Table of formation energy and volume per atom for 9 crystals of space group Pmmm that contain tin. The calculations were done in the unnamed code with r2SCAN.

```
crystal      formation energy (eV/atom)  volume per atom (Å³)
Ni2CuSn                           −0.05                 12.97
NiCuPd4Sn2                        −0.34                 15.11
Ni7Cu4PdSn4                       −0.07                 13.29
NiAgPd4Sn2                        −0.30                 15.84
Ti2GeSnO8                         −2.54                 10.58
Ca3SnSe4                          −1.82                 26.67
BaSrZrSnO6                        −3.03                 14.14
NiAuPd4Sn2                        −0.33                 15.87
TiSnO4                            −2.56                 11.27
```

Knowing the formation energy here doesn't tell you much about the volume per atom. Where only one element changes down a group, the volume per atom goes up every time: NiCuPd4Sn2 15.11 Å³, NiAgPd4Sn2 15.84 Å³, NiAuPd4Sn2 15.87 Å³. Ca3SnSe4 comes out with the largest volume per atom, 26.67 Å³. The smallest volume per atom belongs to Ti2GeSnO8, at 10.58 Å³. The 3 crystals that contain oxygen have a mean volume per atom of 12.00 Å³. For the others the mean is 16.62 Å³.

One caveat: calculations of this type can't tell whether all of these crystals can be made, and some are only on paper.